### Effective electron masses of crystals that contain tellurium

We ran optB88-vdW calculations in CP2K 2026.2 for 16 crystals that contain tellurium. The table shows the resulting effective electron masses. The relaxed structures come from PBE+D3(BJ). The mean atomic mass was not computed. It is taken from each formula.

```
crystal             mean atomic mass (u)  electron mass (mₑ)
MgCdTe2 (R3m)                         98               0.141
Sb8Te3Se9 (Pm)                       103               0.145
Bi2Sb2Te4SeS (Cm)                    128               0.181
In6TeSe4S (Cm)                        97               0.189
Sb2Te3 (Pnma)                        125               0.205
CdPbTe2 (R3m)                        144               0.322
W2TeS3 (Imm2)                         99               0.454
W2Te3Se (P-6m2)                      138               0.464
WMoTe2Se2 (P3m1)                     115               0.477
Hf3TeSe2S3 (P31m)                    102               0.500
W4Te3S5 (Cm)                         107               0.528
W2Te3Se (P-3m1)                      138               0.552
ScSbTeSe2 (R3m)                       90               0.556
W2TeSe3 (P2_1/m)                     122               0.575
W2TeSe3 (Pmm2)                       122               0.624
CdMoTeO6 (P-42_1m)                    48               1.593
```

There is no clear trend between mean atomic mass and effective electron mass among these crystals.